## Crystals of space group Ama2 that contain oxygen: density and lattice parameter a

Calculations with SevenNet-0+D3(BJ) in SevenNet give the density and lattice parameter a for the 8 crystals of space group Ama2 that contain oxygen in the table below.

```
crystal    density (g/cm³)  a (Å)
Al2PbO4                5.4  8.482
CrO3                   3.0  5.722
Al2SnO4                4.0  8.345
La2YNbO7               6.0  7.731
BaMgS2O7               4.1  5.326
BaMgTe2O7              5.6  5.596
BaMgSe2O7              4.9  5.334
MoO3                   3.8  6.811
```

The density ranges from 3.0 g/cm³ for CrO3 up to 6.0 g/cm³ for La2YNbO7. For these crystals, the density does not rise or fall in any regular way with the lattice parameter a. Along BaMgS2O7 4.1 g/cm³, BaMgSe2O7 4.9 g/cm³, BaMgTe2O7 5.6 g/cm³, where a single element moves down its group, the density increases steadily.